### Table of maximum gap near the Fermi level and defect formation energy for oxygen vacancies

This table covers 11 oxygen vacancies. Their maximum gap near the Fermi level and defect formation energy were obtained from calculations with PBEsol in VASP.

| crystal | crystal structure | defect | max. gap near the Fermi level (eV) | defect formation energy (eV) |
|---|---|---|---|---|
| Sc2O3 | R-3c | O vacancy, cell of 39 atoms | 3.141 | 6.7 |
| Al2O3 | R3m | O vacancy (site 2 of 3), cell of 34 atoms | 3.088 | 6.7 |
| LiTaO3 | R3c | O vacancy, cell of 39 atoms | 2.961 | 6.6 |
| La2SO2 | C2/m | O vacancy, +1.2% biaxial strain in the (10-10) plane, cell of 29 atoms | 2.319 | 6.4 |
| TaNbAl2O8 | Cm | O vacancy (site 4 of 8), cell of 35 atoms | 2.559 | 6.4 |
| Mg3ZnO4 | Pmmm | O vacancy (site 2 of 3), cell of 31 atoms | 2.586 | 5.6 |
| ZrHf2TiO8 | Pm | O vacancy (next to 1 Hf, 3 O and 2 Ti), cell of 23 atoms | 3.076 | 5.0 |
| HfCdO3 | R3c | O vacancy, cell of 69 atoms | 1.426 | 4.7 |
| MgZnO2 | Ima2 | O vacancy (next to 1 Mg and 3 Zn), cell of 31 atoms | 1.421 | 4.3 |
| Na3BiO4 | P2/c | O vacancy (4-fold site), cell of 31 atoms | 0.972 | 2.4 |
| GeO2 | Pbcn | O vacancy, cell of 23 atoms | 1.539 | 1.8 |

The O vacancy in Sc2O3 shows the largest maximum gap near the Fermi level in the table (3.141 eV), while the O vacancy in Na3BiO4 shows the smallest maximum gap near the Fermi level (0.972 eV). Crystals with a higher defect formation energy generally have a larger maximum gap near the Fermi level as well.

One departure from the trend concerns the O vacancy in La2SO2 and the O vacancy in ZrHf2TiO8. The defect formation energy is 6.4 eV for the O vacancy in La2SO2 and 5.0 eV for the O vacancy in ZrHf2TiO8, while the maximum gap near the Fermi level is 2.319 eV and 3.076 eV respectively, so the maximum gap near the Fermi level of the O vacancy in La2SO2 is smaller. Likewise, the O vacancy in MgZnO2 and the O vacancy in GeO2 do not follow the pattern. With 4.3 eV, the O vacancy in MgZnO2 has the higher defect formation energy of the two, compared with 1.8 eV for the O vacancy in GeO2, yet the maximum gap near the Fermi level of the O vacancy in MgZnO2 (1.421 eV) is smaller than that of the O vacancy in GeO2 (1.539 eV). Defect energies are stated for neutral defects, with atoms exchanged against the pure elements.